Using the unnamed code, PBEsol+D4 calculations were carried out for 7 crystals of two elements. The table holds their calculated maximum zone-centre phonon frequency without LO shift, band gap, volume per atom and density.

```
crystal    structure  max. phonon at Γ, no LO shift (cm⁻¹)  band gap (eV)  volume per atom (Å³)  density (g/cm³)
Na3Sb       P6_3/mmc                                   202          0.464                 28.45             2.78
MgSe       NiAs type                                   376          2.450                 19.90             4.31
Na3As       P6_3/mmc                                   214          0.155                 24.38             2.45
MgSe        wurtzite                                   294          2.585                 25.72             3.33
MgSe       rock salt                                   201          1.808                 19.82             4.33
Na3Bi       P6_3/mmc                                   187          0.000                 30.12             3.83
MgSe     zinc blende                                   277          2.590                 25.72             3.33
```

MgSe (NiAs type) had the highest maximum zone-centre phonon frequency without LO shift, at 376 cm⁻¹, and Na3Bi the lowest, at 187 cm⁻¹. The maximum zone-centre phonon frequency without LO shift mostly rose with the band gap across the table.

MgSe (rock salt) (band gap 1.808 eV, maximum zone-centre phonon frequency without LO shift 201 cm⁻¹) and Na3As (band gap 0.155 eV, maximum zone-centre phonon frequency without LO shift 214 cm⁻¹) did not fit: the crystal with the larger band gap had the lower maximum zone-centre phonon frequency without LO shift. Down one group of the periodic table, the maximum zone-centre phonon frequency without LO shift fell steadily: Na3As 214 cm⁻¹, Na3Sb 202 cm⁻¹, Na3Bi 187 cm⁻¹.